The table lists minimum direct gap, mean nearest-neighbour distance and electron affinity for 7 sheets that contain hafnium, all calculated with PBE+D3(BJ) in the unnamed code.

```
crystal	form	minimum direct gap (eV)	mean nearest-neighbour distance (Å)	electron affinity (eV)
Zr2HfSe6	2 layers	1.13	2.6747	5.166
HfSe2	parallel, Se over Se	1.43	2.6727	5.045
Hf3SeS5	2 layers	1.04	2.5494	5.151
ZrHfS4	3 layers	1.00	2.5442	5.338
ZrHf2S6	2 layers	1.17	2.5437	5.274
ZrHfSn2S8	single layer	1.54	2.5393	5.261
ZrHf2TiS8	2 layers	0.58	2.4946	5.593
```

Zr2HfSe6 has the largest mean nearest-neighbour distance, at 2.6747 Å. ZrHf2TiS8 has the smallest, at 2.4946 Å. Most crystals with a larger mean nearest-neighbour distance have a smaller electron affinity, but the trend is not strict. Compare ZrHfS4 with ZrHfSn2S8: ZrHfS4 has the larger mean nearest-neighbour distance (2.5442 Å against 2.5393 Å) but the larger electron affinity (5.338 eV against 5.261 eV).